Densities of states near the Fermi level computed for a set of crystals that contain carbon

This table collects calculated densities of states near the Fermi level for 9 crystals that contain carbon, obtained with LDA in GPAW 26.7.0. All crystal structures had previously been relaxed using PBE. Unlike the other columns, the mean atomic mass is not calculated but taken from the formula.

```
crystal              DOS within 0.2 eV of the Fermi level (states/eV per atom)  mean atomic mass (u)
ScMn5Sn2C2 (I4/mmm)                                                      1.301                  58.1
Co2C (Pnnm)                                                              0.917                  43.3
ZrTa3C4 (Pmm2)                                                           0.801                  85.3
WC (P6_3mc)                                                              0.447                  97.9
Nb4PC2S (P-6m2)                                                          0.429                  57.3
TaMo2CN2 (Amm2)                                                          0.373                  68.8
HfNbC2 (Pmmn)                                                            0.318                  73.9
HfTa2NbV2C4 (Pm)                                                         0.281                  78.3
SnC6 (P6/mmm)                                                            0.254                  27.3
```

Within this table, the mean atomic mass cannot be read from the density of states near the Fermi level. The density of states near the Fermi level ranges from 0.254 states/eV per atom for SnC6 to 1.301 states/eV per atom for ScMn5Sn2C2.